The following table holds calculated values. It gives the mean nearest-neighbour distance, density and formation energy for 13 crystals of space group Cm that contain antimony. The calculations used PBEsol in VASP. Mean atomic mass comes directly from the formula. The calculations do not produce it.

| crystal | mean nearest-neighbour distance (Å) | mean atomic mass (u) | density (g/cm³) | formation energy (eV/atom) |
|---|---|---|---|---|
| LaSb3O8 | 2.026 | 52.7 | 6.601 | −1.909 |
| AlIn2Sb2N | 2.257 | 85.7 | 5.719 | −0.055 |
| Al3Ga4Sb3N4 | 2.098 | 55.8 | 5.642 | −0.323 |
| Ga4InSb2As3 | 2.513 | 86.2 | 5.500 | −0.196 |
| In12BiSb4AsP6 | 2.613 | 97.3 | 5.472 | −0.083 |
| AlIn4Sb5 | 2.762 | 109.5 | 5.429 | −0.078 |
| Al3GaBi2SbP | 2.516 | 90.2 | 5.379 | −0.068 |
| Ga6SbAs5 | 2.462 | 76.2 | 5.361 | −0.255 |
| NaLiSb2Se4 | 2.646 | 73.7 | 5.035 | −0.616 |
| AlGa2Sb2As | 2.538 | 80.8 | 5.029 | −0.174 |
| Al4Ga4SbN7 | 1.951 | 37.9 | 5.025 | −0.667 |
| Al2Ga3Sb4As | 2.578 | 82.5 | 4.965 | −0.153 |
| Al5Sb2As3 | 2.503 | 60.3 | 3.954 | −0.280 |

- Among these crystals, the mean nearest-neighbour distance is largest for AlIn4Sb5 (2.762 Å). It is smallest for Al4Ga4SbN7 (1.951 Å).
- In most cases, the crystal with the higher mean atomic mass also has the larger mean nearest-neighbour distance.
- Compare Ga4InSb2As3 with NaLiSb2Se4. The mean atomic mass is higher for Ga4InSb2As3 (86.2 u against 73.7 u). The mean nearest-neighbour distance is smaller for Ga4InSb2As3 (2.513 Å against 2.646 Å). This runs against the tendency.